Crystals that contain iodine: band gaps

For 16 crystals that contain iodine, we collect here the band gaps as obtained from WC calculations carried out in FLEUR MaX-R8.1. The crystal structures entering these calculations had been relaxed with PBEsol in a prior step. The mean atomic mass listed in the table follows from the formula alone and was not computed.

```
crystal              mean atomic mass (u)  band gap (eV)
Cu4I3Cl (P-43m)                     83.79           0.86
SbI (NiAs type)                    124.33           0.00
Ag3IO (Pm-3m)                       93.30           0.00
AlI (NiAs type)                     76.94           0.00
MgScSe2I (I-4m2)                    70.82           1.72
Ca2PI (R-3m)                        59.51           1.49
SrCaSbI (P4/mmm)                    94.09           0.00
InI (NiAs type)                    120.86           0.43
SrLi4Se2I2 (P4/mmm)                 58.57           2.01
Rb2SnI6 (Fm-3m)                    116.78           0.00
LaI (NiAs type)                    132.91           0.00
LiIO3 (P6_3)                        36.37           3.33
NaInICl (P4/mmm)                    75.04           0.78
KI (rock salt)                      83.00           3.90
Mg2AsI (R3m)                        62.61           0.68
La3In4I (I4/mcm)                   125.36           0.00
```

The crystals Cu4I3Cl and KI have nearly the same mean atomic mass, 83.79 u and 83.00 u, yet their band gaps differ clearly, at 0.86 eV and 3.90 eV. On the whole, the band gap is smaller where the mean atomic mass is higher, although the trend is not strict. Among the departures from this tendency is InI. Its mean atomic mass of 120.86 u exceeds the 76.94 u of AlI, whereas its band gap (0.43 eV) is larger than the 0.00 eV found for AlI. A calculation of this type cannot tell us whether each crystal is possible to make. Some of those listed have only been described on paper.